Calculated maximum atomic spin moment and density of states near the Fermi level for 9 crystals that contain potassium are given in the table. The calculations used PBE as implemented in GPAW.

```json
[
  {"crystal": "KNi2S2", "structure": "I4/mmm", "max. spin moment of an atom (μB)": 0.35, "DOS within 0.2 eV of the Fermi level (states/eV per atom)": 1.17},
  {"crystal": "K2TlRuF6", "structure": "Fm-3m", "max. spin moment of an atom (μB)": 0.83, "DOS within 0.2 eV of the Fermi level (states/eV per atom)": 0.76},
  {"crystal": "CsKFe4As4", "structure": "Cmmm", "max. spin moment of an atom (μB)": 0.93, "DOS within 0.2 eV of the Fermi level (states/eV per atom)": 0.80},
  {"crystal": "K2OsI5Br", "structure": "I4mm", "max. spin moment of an atom (μB)": 1.28, "DOS within 0.2 eV of the Fermi level (states/eV per atom)": 0.57},
  {"crystal": "K2ZrNiO4", "structure": "F-43m", "max. spin moment of an atom (μB)": 1.58, "DOS within 0.2 eV of the Fermi level (states/eV per atom)": 0.72},
  {"crystal": "K2MoBr3Cl3", "structure": "R3m", "max. spin moment of an atom (μB)": 1.63, "DOS within 0.2 eV of the Fermi level (states/eV per atom)": 0.63},
  {"crystal": "K2VTlF6", "structure": "Fm-3m", "max. spin moment of an atom (μB)": 1.81, "DOS within 0.2 eV of the Fermi level (states/eV per atom)": 0.76},
  {"crystal": "K2LiFeH6", "structure": "P4/mmm", "max. spin moment of an atom (μB)": 2.39, "DOS within 0.2 eV of the Fermi level (states/eV per atom)": 0.53},
  {"crystal": "K2FeCuF6", "structure": "P4/mmm", "max. spin moment of an atom (μB)": 3.91, "DOS within 0.2 eV of the Fermi level (states/eV per atom)": 0.29}
]
```

There is a general tendency for the maximum atomic spin moment to be smaller in crystals whose density of states near the Fermi level is higher, with some departures. Compare K2VTlF6 with K2OsI5Br. The density of states near the Fermi level is 0.76 states/eV per atom for K2VTlF6 and 0.57 states/eV per atom for K2OsI5Br, so it is higher for K2VTlF6, yet the maximum atomic spin moment of K2VTlF6, 1.81 μB, is larger than the 1.28 μB of K2OsI5Br.